Densities of states near the Fermi level of crystals that contain silicon, calculated values

The following table gives the densities of states near the Fermi level for 12 crystals that contain silicon. These values come from revPBE calculations carried out in GPAW. Prior to these calculations, the structures were relaxed with PBEsol. The mean atomic mass is not a calculated result but follows directly from the chemical formula.

```
crystal,structure,DOS within 0.2 eV of the Fermi level (states/eV per atom),mean atomic mass (u)
Ti3Co3SiGe2,P-6,0.77,55
ZrTi3Si4,Pmm2,0.49,43
Nb3NiSi4,Pm,0.50,56
NiPtRuSi6,Imm2,0.24,58
TiNbSi4,Amm2,0.41,42
WMoSi3Ge,Cm,0.10,73
WMoSi,P3m1,0.78,103
V3Si,Pm-3n,1.48,45
TaNi3Si3Ge,Pm,0.42,64
TiWSi2Ge2,C2,0.40,72
Co2NiMo2Si4,P3m1,0.50,53
NbSi2,P6_422,0.39,50
```

The highest density of states near the Fermi level in the set belongs to V3Si, at 1.48 states/eV per atom, while WMoSi3Ge has the lowest density of states near the Fermi level, at 0.10 states/eV per atom. In this table, the mean atomic mass and the density of states near the Fermi level vary largely independently of each other.